## A survey of density of states near the Fermi level and work function in films with (110) faces

The table summarizes rVV10 results from Quantum ESPRESSO for the density of states near the Fermi level and work function of 9 films with (110) faces. The geometries were taken from an earlier relaxation carried out with PBEsol.

```
crystal	crystal structure	film	DOS within 0.2 eV of the Fermi level (states/eV per atom)	work function (eV)
Ru2SiGe(110)	P4/mmm	4.2 Å	0.9	4.99
HfTiSi4(110)	F222	8.4 Å	0.6	4.34
Sc3In2S5(110)	–	9 Å, In at the surface	0.4	3.83
CaLa2YCd4(110)	–	11 Å, Y at the surface	1.0	3.63
CaLaCd2(110)	–	11 Å, Ca at the surface	0.8	3.48
ScS(110)	–	9 Å, Sc at the surface	0.8	3.37
Sc3Pb2S5(110)	–	9 Å, Pb at the surface	0.4	3.36
ZrHfN2(110)	P4/mmm	4.5 Å	0.5	3.28
La2Sc3S5(110)	–	9 Å, La at the surface	0.8	3.03
```

Knowing the work function of a crystal here tells us little about its density of states near the Fermi level.